### Density of states at the Fermi level and lattice parameter a across a set of crystals of space group Pm-3m that contain carbon

The table below lists the density of states at the Fermi level and lattice parameter a of 8 crystals of space group Pm-3m that contain carbon, all calculated with r2SCAN in the unnamed plane-wave code.

| crystal | DOS at the Fermi level (states/eV per atom) | a (Å) |
|---|---|---|
| Hf3NbC4 | 0.2 | 4.596 |
| Zr3NbC4 | 0.2 | 4.648 |
| Ta3NbC4 | 0.3 | 4.468 |
| NbV3C4 | 0.5 | 4.250 |
| Pd4C | 0.7 | 4.099 |
| Pt4C | 0.9 | 4.139 |
| Ru4C | 1.2 | 3.975 |
| Ir4C | 1.2 | 4.043 |

Of the crystals listed, Zr3NbC4 has the largest lattice parameter a (4.648 Å), while the smallest lattice parameter a belongs to Ru4C (3.975 Å). Sorting the crystals by lattice parameter a reveals a general tendency for the density of states at the Fermi level to be lower where the lattice parameter a is larger. Comparing Pt4C with Pd4C shows a departure from the tendency: Pt4C has the larger lattice parameter a (4.139 Å versus 4.099 Å) but the higher density of states at the Fermi level (0.9 states/eV per atom versus 0.7 states/eV per atom).